# Computed longitudinal speed of sound, formation energy and bulk modulus for crystals that contain selenium

For 11 crystals that contain selenium, the table gives the longitudinal speed of sound, formation energy and bulk modulus obtained from PET-MAD-S 1.6 calculations in UPET.

```
crystal,structure,longitudinal speed of sound (km/s),formation energy (eV/atom),bulk modulus (GPa)
Sc8TeSe7,C2/m,5.396,-1.76,85.5
Pd2Bi2TeSe,P2_1,3.419,-0.38,75.2
Cd6TeSeS4,Cm,4.023,-0.65,63.0
ZnCu2PbSe2S2,Fmm2,4.033,-0.45,62.8
LiAsSe2,P4/mmm,4.507,-0.49,61.8
Cd2PbSe3,P-3m1,3.581,-0.66,59.3
Mg5Zn3Se4S4,Cm,5.042,-1.31,56.5
ZnCdHgSe3,P3m1,3.436,-0.61,50.9
Mg3Se2S,Cmc2_1,5.065,-1.54,50.6
Mg5TeSe4,I-4m2,4.468,-1.38,44.9
Mg3CdTe2SeS,Pmm2,4.077,-1.14,43.4
```

Of all entries, Pd2Bi2TeSe shows the highest formation energy and Sc8TeSe7 the lowest, with -0.38 eV/atom and -1.76 eV/atom respectively. Taken over the whole table, a lower formation energy is mostly found together with a higher longitudinal speed of sound. The tendency does not hold for LiAsSe2 and Cd2PbSe3. Of the two, LiAsSe2 has the higher longitudinal speed of sound (4.507 km/s against 3.581 km/s), while its formation energy is higher: -0.49 eV/atom against -0.66 eV/atom.